Computed defect formation energy, maximum shift of a host atom, gap between filled and empty levels and outward shift of the neighbours of point defects in crystals that contain scandium

Below you will find 9 point defects in crystals that contain scandium with their defect formation energy, maximum shift of a host atom, gap between filled and empty levels and outward shift of the neighbours, all of them computed with r2SCAN in VASP 6.6.1.

```
crystal     crystal structure                                                     defect  defect formation energy (eV)  max. shift of a host atom (Å)  gap between filled and empty levels (eV)  mean outward shift of neighbours (Å)
Sc3Al3WO12                 R3                               Al vacancy, cell of 37 atoms                        10.281                            0.9                                     1.642                                  0.38
ScNiSb           half-Heusler                        Sc-on-Ni antisite, cell of 24 atoms                         4.627                            0.3                                     0.000                                  0.17
Y2Sc3N5                  C2/m           N-on-Sc antisite (site 2 of 2), cell of 30 atoms                         9.164                            0.2                                     0.637                                  0.15
ScAl2InN4                P3m1                               In vacancy, cell of 31 atoms                         5.815                            0.2                                     0.236                                  0.09
ScN               zinc blende                                N vacancy, cell of 31 atoms                         4.741                            0.1                                     0.000                                  0.07
YSc5N6                   P2/m                  N vacancy (site 3 of 4), cell of 23 atoms                         4.066                            0.1                                     0.000                                  0.06
ScGaN2                   Imma        N vacancy (next to 3 Ga and 3 Sc), cell of 31 atoms                         2.804                            0.3                                     0.000                                 −0.01
MgScGaO4                 Imma  O vacancy (next to 2 Ga, 1 Mg and 1 Sc), cell of 27 atoms                         5.983                            0.7                                     2.789                                 −0.01
ScAl2GaO6                  R3                  O vacancy (site 2 of 2), cell of 39 atoms                         6.226                            0.5                                     3.494                                 −0.04
```

- Crystals with a larger maximum shift of a host atom mostly have a larger gap between filled and empty levels as well.
- The Al vacancy in Sc3Al3WO12 and the O vacancy in ScAl2GaO6 go against this. The maximum shift of a host atom of the Al vacancy in Sc3Al3WO12 is larger (0.9 Å against 0.5 Å), but its gap between filled and empty levels is smaller than that of the O vacancy in ScAl2GaO6 (1.642 eV against 3.494 eV).
- A further case is the Sc-on-Ni antisite in ScNiSb compared with the N-on-Sc antisite in Y2Sc3N5. Their maximum shift of a host atom values are 0.3 Å and 0.2 Å, so the larger maximum shift of a host atom belongs to the Sc-on-Ni antisite in ScNiSb, while their gap between filled and empty levels values are 0.000 eV and 0.637 eV, which means the gap between filled and empty levels of the Sc-on-Ni antisite in ScNiSb is smaller.
- If you separate the 3 crystals that contain oxygen from the others, the mean maximum shift of a host atom comes to 0.7 Å for them and 0.2 Å for the rest.

The energies refer to neutral defects, with the pure elements as the source and sink for atoms.